The table lists the shear modulus and formation energy of 10 crystals of space group P3m1, as calculated with PET-OMat-S in UPET.

| crystal | shear modulus (GPa) | formation energy (eV/atom) |
|---|---|---|
| TiCrMoN3 | 90.0 | -0.800 |
| HfSi3C4 | 61.3 | -0.110 |
| MnNiPt | 54.5 | -0.077 |
| Si5Sn | 47.5 | 0.109 |
| Y4AlGa3N8 | 43.7 | -0.995 |
| CoCuSnBi | 34.9 | 0.080 |
| Ga5InAs6 | 34.0 | -0.300 |
| TiAlInP3 | 22.8 | -0.386 |
| Al2GaIn3Sb6 | 21.2 | -0.110 |
| MgCd4Hg3Se4S4 | 15.9 | -0.537 |

The highest shear modulus in the table is found for TiCrMoN3 (90.0 GPa), the lowest for MgCd4Hg3Se4S4 (15.9 GPa). No systematic connection is found between the shear modulus and the formation energy of the crystals listed. The 3 crystals that contain indium have a mean shear modulus of 26.0 GPa, the others one of 49.7 GPa.